### Computed defect formation energy, maximum gap near the Fermi level and outward shift of the neighbours of point defects in crystals that contain molybdenum

We run LDA calculations in CP2K 2026.2 on 8 point defects in crystals that contain molybdenum and collect their defect formation energy, maximum gap near the Fermi level and outward shift of the neighbours in the table below.

```
crystal     crystal structure                                              defect  defect formation energy (eV)  max. gap near the Fermi level (eV)  mean outward shift of neighbours (Å)
MoTeSe                  P-6m2  Te-on-Mo antisite (next to 6 Se), cell of 24 atoms                           4.5                                 0.4                                 0.158
MoTe2                       –                 Te vacancy, sheet, cell of 35 atoms                           2.6                                 0.9                                -0.086
MoTe4Br                     –                 Mo vacancy, sheet, cell of 35 atoms                           2.3                                 0.8                                 0.011
Mo2TeSe2S                P3m1   Te-on-Se antisite (site 1 of 2), cell of 24 atoms                           0.8                                 0.4                                 0.052
Mo2TeSe3                 P3m1   Te-on-Se antisite (site 3 of 3), cell of 24 atoms                           0.8                                 0.4                                 0.051
Mo4Se7S                    Pm    S-on-Se antisite (site 4 of 7), cell of 24 atoms                          -0.6                                 0.7                                -0.026
MoSeS                   P-6m2                  S-on-Se antisite, cell of 24 atoms                          -0.7                                 0.7                                -0.024
Mo4Te2Se5S                 Pm    S-on-Te antisite (site 1 of 2), cell of 24 atoms                          -1.6                                 0.5                                -0.054
```

The Te-on-Mo antisite in MoTeSe has the largest outward shift of the neighbours in the table, 0.158 Å, and the Te vacancy in MoTe2 has the smallest, -0.086 Å. The table shows a clear tendency. Crystals whose maximum gap near the Fermi level is larger mostly have an outward shift of the neighbours that is smaller. One exception shows up with the Mo vacancy in MoTe4Br and the S-on-Te antisite in Mo4Te2Se5S: the Mo vacancy in MoTe4Br has the larger maximum gap near the Fermi level (0.8 eV against 0.5 eV), and still its outward shift of the neighbours is larger, 0.011 Å against -0.054 Å.